Computed longitudinal speed of sound, Poisson's ratio and formation energy of crystals of two elements

This table collects calculated longitudinal speed of sound, Poisson's ratio and formation energy for 12 crystals of two elements. The method throughout is optB88-vdW, and the program is CP2K 2026.2.

| crystal | longitudinal speed of sound (km/s) | Poisson's ratio | formation energy (eV/atom) |
|---|---|---|---|
| LiAu2 (CdI2 type) | 3.0 | 0.3894 | −0.35 |
| TiZn3 (Cu3Au type) | 4.8 | 0.3101 | −0.19 |
| TiRu (CsCl type) | 6.5 | 0.2921 | −0.78 |
| AlRu (CsCl type) | 6.6 | 0.2804 | −0.63 |
| TaAs (I4_1md) | 4.9 | 0.2778 | −0.48 |
| SiSn (R-3m) | 4.3 | 0.2734 | 0.26 |
| NbZn3 (Cu3Au type) | 5.2 | 0.2590 | −0.15 |
| InN (rock salt) | 5.9 | 0.2448 | 0.14 |
| TaAs (WC type) | 5.1 | 0.2443 | −0.48 |
| TaN (NiAs type) | 6.3 | 0.2431 | −1.25 |
| TiN (rock salt) | 9.9 | 0.2276 | −2.03 |
| GeS (rock salt) | 5.5 | 0.1967 | −0.43 |

The longitudinal speed of sound and the formation energy tend to run in opposite directions here. Where the longitudinal speed of sound is higher, the formation energy is mostly lower. InN and TaAs (I4_1md) show an exception. The longitudinal speed of sound is higher for InN (5.9 km/s, against 4.9 km/s for TaAs (I4_1md)), yet the formation energy of InN is higher: 0.14 eV/atom against −0.48 eV/atom. For the 3 crystals that contain nitrogen, the mean formation energy comes to −1.05 eV/atom. The remaining crystals give a mean of −0.36 eV/atom. Of the crystals listed, SiSn has the highest formation energy, at 0.26 eV/atom, and TiN has the lowest formation energy, at −2.03 eV/atom.